GPAW calculations at the LDA level gave the mean nearest-neighbour distance and work function of 18 films with (010) faces shown in the table.

```
crystal         crystal structure                    film  mean nearest-neighbour distance (Å)  work function (eV)
TaNbW2O8(010)                Cmmm                   7.0 Å                                 1.93               5.489
TaVF(010)                      Cm                   7.6 Å                                 2.09               3.994
TaNbN2(010)                  Imm2                   8.6 Å                                 2.09               5.014
Ni2SiGe(010)               P2_1/m                   8.4 Å                                 2.25               5.004
NiGe(010)                    Pnma                   3.4 Å                                 2.33               5.066
ScCoSi(010)                  Pnma                   5.9 Å                                 2.36               4.396
NiPtGe2(010)               Pmc2_1                   5.9 Å                                 2.37               4.987
Pt2TeSeS2(010)                 Cm                   5.6 Å                                 2.38               5.574
TiSi(010)                    Pnma                   5.4 Å                                 2.42               4.332
ZrTiSi2(010)               Pmc2_1                  15.3 Å                                 2.50               3.976
TiSiGe(010)                     –  8 Å, Ge at the surface                                 2.52               4.693
TaSiGe(010)                  Fdd2                  10.9 Å                                 2.56               4.593
TiTaGe2(010)                 Amm2                   6.0 Å                                 2.58               4.080
CaHfSi2(010)                 Amm2                   4.0 Å                                 2.58               3.838
CaHfPt2(010)                 Amm2                   5.1 Å                                 2.68               3.947
LiMg2Sn(010)                   Cm                  10.0 Å                                 2.90               3.433
CaSn(010)                    Cmcm                   5.6 Å                                 3.06               2.730
Na3Pb2(010)                  Cmmm                   7.9 Å                                 3.23               3.308
```

With 3.23 Å, Na3Pb2(010) has the largest mean nearest-neighbour distance in the table, while TaNbW2O8(010) has the smallest, 1.93 Å. For most crystals in the table, a larger mean nearest-neighbour distance corresponds to a smaller work function.

Pt2TeSeS2(010) has a larger mean nearest-neighbour distance than TaVF(010) (2.38 Å against 2.09 Å), but its work function is larger (5.574 eV against 3.994 eV). ScCoSi(010) and Pt2TeSeS2(010) differ little in mean nearest-neighbour distance (2.36 Å against 2.38 Å) but clearly in work function (4.396 eV against 5.574 eV).